Calculated density of states near the Fermi level, maximum zone-centre phonon frequency without LO shift, lattice parameter c and band gap for crystals with the wurtzite structure

Here we give calculated density of states near the Fermi level, maximum zone-centre phonon frequency without LO shift, lattice parameter c and band gap for 8 crystals with the wurtzite structure. All values come from PBEsol runs in the unnamed code.

| crystal | DOS within 0.2 eV of the Fermi level (states/eV per atom) | max. phonon at Γ, no LO shift (cm⁻¹) | c (Å) | band gap (eV) |
|---|---|---|---|---|
| PtGe | 0.402 | 265.0 | 8.58 | 0.0 |
| GePb | 0.164 | 185.5 | 7.34 | 0.0 |
| GeSn | 0.044 | 233.2 | 7.09 | 0.0 |
| AcN | 0.075 | 382.7 | 6.22 | 0.0 |
| TaN | 0.210 | 663.3 | 6.05 | 0.0 |
| NbN | 0.292 | 636.1 | 5.97 | 0.0 |
| CuO | 1.107 | 512.5 | 5.35 | 0.0 |
| MnO | 0.157 | 415.3 | 5.32 | 0.0 |

Of all entries, TaN has the highest maximum zone-centre phonon frequency without LO shift, at 663.3 cm⁻¹, and GePb the lowest, at 185.5 cm⁻¹. As the lattice parameter c rises, the maximum zone-centre phonon frequency without LO shift mostly drops, though not in every case. Despite a lattice parameter c of 6.05 Å, larger than the 5.32 Å of MnO, TaN has a maximum zone-centre phonon frequency without LO shift of 663.3 cm⁻¹, which is higher than the 415.3 cm⁻¹ of MnO.

As is usual for PBEsol, the calculated band gaps are likely smaller than measured ones.